Formation energy and lattice parameter c in a set of crystals of space group Pnnm that contain germanium

For 11 crystals of space group Pnnm that contain germanium, the table gives the formation energy and lattice parameter c. These values come from calculations with PBEsol, carried out in VASP. The mean atomic mass is not a calculated result. It follows directly from the formula.

| crystal | formation energy (eV/atom) | c (Å) | mean atomic mass (u) |
|---|---|---|---|
| LiPtGe2 | -0.4024 | 4.158 | 86.82 |
| AuPtGe2 | -0.1955 | 3.862 | 134.33 |
| ZnPtGe2 | -0.2097 | 4.142 | 101.43 |
| CuPtGe2 | -0.2554 | 3.887 | 100.97 |
| CuIrGe2 | -0.1820 | 3.758 | 100.26 |
| CoCuGe2 | -0.1021 | 3.546 | 66.93 |
| SiGe | 0.0240 | 3.911 | 50.36 |
| CrGeTe2 | 0.0538 | 4.038 | 94.96 |
| PtGe2 | -0.3807 | 2.912 | 113.45 |
| NiCuGe2 | -0.1464 | 3.640 | 66.87 |
| MgGe2B2 | 0.2989 | 3.499 | 38.24 |

The formation energy and the lattice parameter c do not appear to be connected in any evident way here. No crystal in the table exceeds LiPtGe2 in lattice parameter c, which reaches 4.158 Å there, and none falls below PtGe2, at 2.912 Å.